Results for crystals that contain germanium: calculated mean nearest-neighbour distance, maximum zone-centre phonon frequency without LO shift and minimum optical phonon frequency

Listed below are the mean nearest-neighbour distance, maximum zone-centre phonon frequency without LO shift and minimum optical phonon frequency of 6 crystals that contain germanium, as obtained from calculations at the PBE level with CP2K 2026.2. It should be added that the mean atomic mass follows from the formula alone and is not an outcome of the calculations.

```
crystal   structure  mean atomic mass (u)  mean nearest-neighbour distance (Å)  max. phonon at Γ, no LO shift (cm⁻¹)  min. optical phonon at Γ (cm⁻¹)
GeSn3Pb2       Imm2                 140.5                               2.8554                                180.20                               25
Ti2SiGe        Pmmm                  49.1                               2.6335                                354.27                               77
Ti2SiGe        C2/m                  49.1                               2.6171                                336.06                               38
Si2GeSn         R3m                  61.9                               2.4777                                422.64                               74
Ge3C         P2_1/m                  57.5                               2.1521                                659.30                             -603
HgGeAsN        P3m1                  90.5                               2.1386                                606.57                               46
```

An inverse relation between mean nearest-neighbour distance and maximum zone-centre phonon frequency without LO shift is apparent. Crystals whose mean nearest-neighbour distance is larger generally have a lower maximum zone-centre phonon frequency without LO shift, though not in every case. An exception is Ti2SiGe (Pmmm). Its mean nearest-neighbour distance (2.6335 Å) is larger than that of Ti2SiGe (C2/m) (2.6171 Å), yet its maximum zone-centre phonon frequency without LO shift, 354.27 cm⁻¹, is higher than the 336.06 cm⁻¹ of Ti2SiGe (C2/m). Of all entries, GeSn3Pb2 has the largest mean nearest-neighbour distance and HgGeAsN the smallest mean nearest-neighbour distance, at 2.8554 Å and 2.1386 Å respectively.

As is customary, the table reports imaginary phonon frequencies as negative values. A structure with one or more of these is not stable in the form given.